### Crystals that contain caesium: mean nearest-neighbour distance, longitudinal speed of sound and band gap

Listed here are 9 crystals that contain caesium with their mean nearest-neighbour distance, longitudinal speed of sound and band gap, as calculated with vdW-DF-cx in SIESTA.

\begin{tabular}{lrrrr}
\hline
crystal & structure & mean nearest-neighbour distance (Å) & longitudinal speed of sound (km/s) & band gap (eV) \\
\hline
Cs2NaYF6 & Fm-3m & 2.404 & 3.6 & 7.2 \\
CsNbSe3 & cubic perovskite & 2.785 & 4.6 & 0.0 \\
CsSnCl3 & cubic perovskite & 3.022 & 3.5 & 0.9 \\
CsSnBr3 & cubic perovskite & 3.162 & 2.9 & 0.5 \\
CsCdSb & P4/nmm & 3.239 & 2.5 & 0.0 \\
CsSnI3 & cubic perovskite & 3.367 & 2.6 & 0.3 \\
CsRb3Cl4 & Im-3m & 3.390 & 3.4 & 5.4 \\
Cs3RbCl4 & Im-3m & 3.457 & 3.2 & 5.3 \\
Cs3BrCl2 & Immm & 3.476 & 2.5 & 4.7 \\
\hline
\end{tabular}

In the series CsSnCl3 3.5 km/s, CsSnBr3 2.9 km/s, CsSnI3 2.6 km/s a single element is replaced by the next one down its group each time, and each replacement lowers the longitudinal speed of sound. On the whole, the longitudinal speed of sound is lower where the mean nearest-neighbour distance is larger. Cs3RbCl4 has a larger mean nearest-neighbour distance than CsCdSb (3.457 Å against 3.239 Å), yet its longitudinal speed of sound is higher: 3.2 km/s against 2.5 km/s. Likewise, CsRb3Cl4 runs against the tendency when set beside CsSnBr3: its mean nearest-neighbour distance is larger (3.390 Å against 3.162 Å), while its longitudinal speed of sound is higher (3.4 km/s against 2.9 km/s).